Results for crystals of two elements: densities of states near the Fermi level

For 14 crystals of two elements, the table gives the densities of states near the Fermi level as calculated with WC in FLEUR. Before these calculations, the structures were relaxed with PBEsol. The mean atomic mass is not a result of the calculations but follows from the formula.

| crystal | structure | DOS within 0.2 eV of the Fermi level (states/eV per atom) | mean atomic mass (u) |
|---|---|---|---|
| SiC | NiAs type | 0.115 | 20.0 |
| TaNb | Cmmm | 1.387 | 136.9 |
| W3Mo2 | Fmmm | 0.539 | 148.7 |
| NbPd3 | I4/mmm | 0.466 | 103.0 |
| Mg5Au | R32 | 0.311 | 53.1 |
| MnFe2 | Fmmm | 1.165 | 55.5 |
| TiCo | CsCl type | 1.067 | 53.4 |
| Li3Ga | Fm-3m | 0.393 | 22.6 |
| YPd3 | Cu3Au type | 0.569 | 102.0 |
| NiSi | P2_13 | 0.328 | 43.4 |
| LuB6 | Pm-3m | 0.117 | 34.3 |
| Al3Co | P4/mmm | 0.378 | 35.0 |
| ZnGa4 | P4/nbm | 0.350 | 68.9 |
| YMg | CsCl type | 1.260 | 56.6 |

Crystals with a higher mean atomic mass tend to have a higher density of states near the Fermi level as well. A counterexample is W3Mo2, whose mean atomic mass of 148.7 u is higher than the 56.6 u of YMg, while its density of states near the Fermi level, 0.539 states/eV per atom, is lower than the 1.260 states/eV per atom found for YMg. A further exception is NbPd3. Its mean atomic mass of 103.0 u is higher than that of MnFe2 (55.5 u), yet its density of states near the Fermi level of 0.466 states/eV per atom is lower than the 1.165 states/eV per atom of MnFe2. The density of states near the Fermi level of TaNb, 1.387 states/eV per atom, is the highest in the table, and that of SiC, 0.115 states/eV per atom, is the lowest.